This table covers 9 sheets that contain sulfur. For each of them it gives the work function and mean nearest-neighbour distance. The values come from PBE calculations run in VASP.

```
crystal    work function (eV)  mean nearest-neighbour distance (Å)
HfPtTe2S2                4.57                               2.5463
Ta3Se4S2                 4.82                               2.5329
HfTeS                    4.91                               2.6791
ZrTiSe2S2                5.56                               2.5209
TiWSe2S2                 5.77                               2.4617
Ta4WS10                  5.83                               2.4617
Nb2MoSnS8                5.89                               2.4613
TaNbMo2S8                5.96                               2.4334
TiNbS4                   6.10                               2.4643
```

Where the mean nearest-neighbour distance is larger, the work function is mostly smaller. TiNbS4 does not fit this pattern when set beside Nb2MoSnS8. Its mean nearest-neighbour distance is larger, 2.4643 Å against 2.4613 Å. Its work function is larger, 6.10 eV against 5.89 eV. The mean work function is 5.98 eV for the 3 crystals that contain niobium. For the rest it is 5.24 eV. No crystal in the table exceeds the work function of TiNbS4, which is 6.10 eV. None falls below that of HfPtTe2S2, which is 4.57 eV.